**Calculated maximum gap near the Fermi level and maximum atomic spin moment for point defects in crystals that contain oxygen**

We calculate the maximum gap near the Fermi level and maximum atomic spin moment of 8 point defects in crystals that contain oxygen with DD-r2SCANH in VASP and collect the values in the table below. Before these calculations, r2SCAN relaxes the crystal structures.

```
crystal   crystal structure                      defect  max. gap near the Fermi level (eV)  max. spin moment of an atom (μB)
ZrGeO4               I4_1/a  In-doped, cell of 24 atoms                                 5.4                             0.177
CaAl2O4              P2_1/m  Sc-doped, cell of 28 atoms                                 5.0                             0.784
MgTiO3                  R3c  Ta-doped, cell of 40 atoms                                 4.6                             0.245
InGaZnO4                R3m  Mg-doped, cell of 28 atoms                                 3.2                             0.106
ZrO2                 Pca2_1                      25% Cd                                 3.0                             0.675
PbTiO3                 P4mm  Te-doped, cell of 40 atoms                                 2.5                             0.290
SiSn6O8               F-43m  Ga-doped, cell of 30 atoms                                 1.8                             0.367
AlCuO2             P6_3/mmc  As-doped, cell of 32 atoms                                 1.1                             0.243
```

Sorting by the maximum gap near the Fermi level leaves the maximum atomic spin moment without any clear pattern. The maximum gap near the Fermi level ranges from 1.1 eV for As-doped AlCuO2 to 5.4 eV for In-doped ZrGeO4.